Table of bulk modulus, mean nearest-neighbour distance and formation energy for crystals that contain zinc

This table gives calculated bulk modulus, mean nearest-neighbour distance and formation energy for 10 crystals that contain zinc. The method is LDA, and the program is SIESTA. The column of mean atomic masses is derived from the formulas rather than computed.

```
crystal        structure  bulk modulus (GPa)  mean nearest-neighbour distance (Å)  mean atomic mass (u)  formation energy (eV/atom)
ZnCdHg2Te4         P-42m                48.2                                2.707                136.17                     −0.1504
ZnTe         zinc blende                54.0                                2.624                 96.49                     −0.2512
Zn2PI               P3m1                42.6                                2.385                 72.16                     −0.3079
Zn3CdTe2SeS         P3m1                58.7                                2.493                 84.35                     −0.3852
ZnCdHgSe3           P3m1                66.5                                2.509                102.55                     −0.3896
ZnCd3Se4              Cm                62.7                                2.524                 89.81                     −0.5242
Na2MgZnAs2         P-4m2                44.7                                2.716                 47.58                     −0.5529
LiZnN              P-43m               125.8                                2.106                 28.78                     −0.6041
Zn3TeS2             P3m1                79.8                                2.335                 64.64                     −0.6616
Zn6TeS5             P31m                77.4                                2.333                 56.68                     −0.7433
```

Of all entries, LiZnN shows the highest bulk modulus and Zn2PI the lowest bulk modulus. Crystals with a higher bulk modulus mostly have a lower formation energy. Compare Zn3CdTe2SeS with Na2MgZnAs2: a higher bulk modulus for Zn3CdTe2SeS (58.7 GPa against 44.7 GPa) comes with a higher formation energy (−0.3852 eV/atom against −0.5529 eV/atom).